## Calculated formation energy and band gap of crystals of four elements

The following table brings together 17 crystals of four elements, with formation energy and band gap for each, as calculated with PBE in the program Quantum ESPRESSO.

```
crystal      structure  formation energy (eV/atom)  band gap (eV)
GaIn6As6P         Imm2                       -0.24          0.000
Al3NiRhIr         P4mm                       -0.87          0.000
Nb2IrRuO8         Cmmm                       -1.75          0.000
Sr2TiIrO6       P4/mbm                       -2.38          0.000
Al6Co2CuIr3      P-3m1                       -0.69          0.000
AlGa3In3As7        R3m                       -0.30          0.000
Al2Ga3As4N         R3m                       -0.24          0.000
MgCd2TeSe2        P3m1                       -0.71          0.666
CdCu2SiO4        P-3m1                       -0.79          0.000
CaPbB4C4          I422                       -0.01          0.340
ZrTi2Pb3O9          Pm                       -2.37          2.201
TiIr2RuO8         Cmm2                       -1.37          0.000
Al3Ga4As4N3        R3m                       -0.23          0.000
YGaIn3N5           R3m                       -0.26          0.184
Zr2TiSnS8         C2/m                       -1.14          0.000
Ga8Sb3As2P3         Pm                       -0.26          0.000
KLaPdO3           C2/m                       -1.94          0.341
```

The formation energy spans a range from -2.38 eV/atom for Sr2TiIrO6 up to -0.01 eV/atom for CaPbB4C4. The band gap and the formation energy show no clear connection in this table. The 6 crystals in the table that contain oxygen have a mean formation energy of -1.77 eV/atom, compared with -0.45 eV/atom for the rest.